Below are 12 crystals of space group C2/m with their degree of spin polarisation near the Fermi level, formation energy and net spin moment per atom, as calculated using VASP 6.6.1 with PBEsol.

| crystal | degree of spin polarisation (%) | formation energy (eV/atom) | net moment per atom (μB) |
|---|---|---|---|
| Co6Ru | 26 | 0.101 | 1.14 |
| Fe5Co2 | 15 | −0.005 | 2.27 |
| Cr2GaAuO4 | 14 | −1.450 | 0.71 |
| Ni6Pt | 75 | −0.009 | 0.58 |
| MnCuB8 | 3 | 0.128 | 0.05 |
| Ti3CrN4 | 30 | −1.605 | 0.13 |
| FeCo2Ni2 | 69 | 0.005 | 1.41 |
| Ni5Pd | 79 | 0.038 | 0.58 |
| Fe2Ni5 | 68 | −0.040 | 1.17 |
| In6FeMo | 45 | 0.300 | 0.31 |
| Co2Ru | 4 | 0.118 | 0.81 |
| FeAu3 | 62 | 0.127 | 0.76 |

Of all entries, Ni5Pd has the highest degree of spin polarisation near the Fermi level at 79 %, while MnCuB8 has the lowest at 3 %. No clear relation between formation energy and degree of spin polarisation near the Fermi level shows up in this table.

Mean degree of spin polarisation near the Fermi level: 73 % for the 4 crystals that contain nickel, 25 % for all others. MnCuB8 and FeAu3 have nearly the same formation energy (0.128 eV/atom and 0.127 eV/atom) but clearly different degrees of spin polarisation near the Fermi level (3 % and 62 %).